Elastic constant C12, lattice parameter a, elastic constant C44 and Debye temperature of crystals of space group P31m that contain sulfur

For each of 11 crystals of space group P31m that contain sulfur, elastic constant C12, lattice parameter a, elastic constant C44 and Debye temperature are given. These were obtained with Stillinger-Weber, run in LAMMPS.

| crystal | C12 (GPa) | a (Å) | C44 (GPa) | elastic Debye temperature (K) |
|---|---|---|---|---|
| Zn6TeS5 | 59 | 6.795 | 26 | 307.41 |
| ZnCd5SeS5 | 39 | 7.106 | 37 | 323.29 |
| Zn6Te3SeS2 | 79 | 7.127 | 28 | 299.95 |
| Zn3Hg3TeSe2S3 | 52 | 7.154 | 24 | 234.38 |
| Zn3Cd3TeSe3S2 | 43 | 7.179 | 31 | 286.56 |
| Cd5HgSeS5 | 38 | 7.198 | 34 | 291.06 |
| Hg3SeS2 | 49 | 7.262 | 20 | 189.13 |
| Cd6TeS5 | 35 | 7.276 | 34 | 297.88 |
| Hg6TeS5 | 50 | 7.291 | 20 | 188.68 |
| Zn6Te5S | 52 | 7.332 | 22 | 238.70 |
| Hg6Te3SeS2 | 39 | 7.560 | 16 | 153.18 |

ZnCd5SeS5 has the highest Debye temperature in the table, at 323.29 K. Hg6Te3SeS2 has the lowest, at 153.18 K. Where the Debye temperature is higher, the elastic constant C44 is usually higher as well. Compare Zn6TeS5 (Debye temperature 307.41 K, elastic constant C44 26 GPa) with Cd5HgSeS5 (Debye temperature 291.06 K, elastic constant C44 34 GPa). Zn6TeS5 has the higher Debye temperature, yet the lower elastic constant C44. Averaged over the 5 crystals that contain mercury, the Debye temperature is 211.29 K. Over the remaining crystals it is 292.30 K.